**A table of single layers with their ionisation energy, electron affinity and band gap**

The following table collects the ionisation energy, electron affinity and band gap for 9 single layers. Every entry comes from a calculation with PBE in SIESTA 5.4.2. The atomic positions and cell shapes were taken from a relaxation with PBEsol.

```
crystal,ionisation energy (eV),electron affinity (eV),band gap (eV)
TiCrCl6,5.04,4.9,0.17
Zr2Hf4Se11S,5.54,5.0,0.50
ZrPt3Se8,5.48,4.9,0.55
Zr2Hf4Se7S5,5.76,5.1,0.68
CrClO,5.47,4.8,0.72
CrCoCl6,6.27,5.1,1.15
PtSe2,5.86,4.4,1.50
GeP,5.58,3.8,1.75
InClO,7.43,4.6,2.85
```

- As a rule, band gap and ionisation energy move together in this table. A larger band gap tends to come with a higher ionisation energy, though not in every case.
- Compare CrClO and Zr2Hf4Se11S. CrClO has the larger band gap, 0.72 eV against 0.50 eV. But its ionisation energy, 5.47 eV, is lower than the 5.54 eV of Zr2Hf4Se11S.
- Reading down the ionisation energy column, InClO has the highest value at 7.43 eV, and TiCrCl6 has the lowest at 5.04 eV.